This table holds calculated volume per atom and band gap for 7 crystals that contain lithium. The method was PBE+U, and the unnamed program. The mean atomic mass in the table is not a result of the calculations. It follows directly from the chemical formula. Not all of these crystals are known to be obtainable. Such calculations cannot decide this, and some exist only in calculation.

| crystal | mean atomic mass (u) | volume per atom (Å³) | band gap (eV) |
|---|---|---|---|
| LiCoO2 (R-3m) | 24.47 | 8.253 | 2.9 |
| Li3In2CoO6 (C2/m) | 33.78 | 10.362 | 2.9 |
| Li2WGeO6 (P4/m) | 36.63 | 10.387 | 1.5 |
| Li2TiWO6 (P4/m) | 34.16 | 10.875 | 1.8 |
| LiInO2 (R-3m) | 38.44 | 11.299 | 2.2 |
| Li2WPbO6 (P4/m) | 50.09 | 12.356 | 0.0 |
| LiLaZrTiO6 (P2/m) | 38.09 | 12.706 | 2.3 |

A higher mean atomic mass mostly goes together with a larger volume per atom in this table. Li2WGeO6 and Li2TiWO6 do not follow the tendency. The mean atomic mass is 36.63 u for Li2WGeO6 and 34.16 u for Li2TiWO6, so higher for Li2WGeO6, while the volume per atom of Li2WGeO6 (10.387 Å³) is smaller than that of Li2TiWO6 (10.875 Å³). Of all entries, LiLaZrTiO6 has the largest volume per atom (12.706 Å³) and LiCoO2 the smallest (8.253 Å³).